The table lists maximum zone-centre phonon frequency without LO shift, Young's modulus and basal-plane thermal expansion coefficient at 300 K for 9 crystals of space group P6_3/mmc, calculated with PBEsol in VASP.

| crystal | max. phonon at Γ, no LO shift (cm⁻¹) | Young's modulus (GPa) | basal-plane thermal expansion coefficient at 300 K (×10⁻⁶/K) |
|---|---|---|---|
| ReB2 | 799.90 | 679 | 3.7 |
| ScAuO2 | 691.90 | 119 | 8.9 |
| KNbS2 | 414.47 | 124 | 8.0 |
| BaLiAs | 345.42 | 70 | 19.6 |
| KZnP | 326.52 | 71 | 7.5 |
| KZnSb | 209.65 | 48 | 8.6 |
| K3As | 140.32 | 18 | 36.8 |
| K3Sb | 132.32 | 17 | 31.1 |
| BaAgBi | 129.67 | 62 | 14.8 |

Where the Young's modulus is higher, the maximum zone-centre phonon frequency without LO shift is mostly higher as well. An exception is BaAgBi: its Young's modulus is higher than that of K3As (62 GPa against 18 GPa), but its maximum zone-centre phonon frequency without LO shift is lower (129.67 cm⁻¹ against 140.32 cm⁻¹). The highest maximum zone-centre phonon frequency without LO shift in the table belongs to ReB2 (799.90 cm⁻¹), the lowest maximum zone-centre phonon frequency without LO shift to BaAgBi (129.67 cm⁻¹).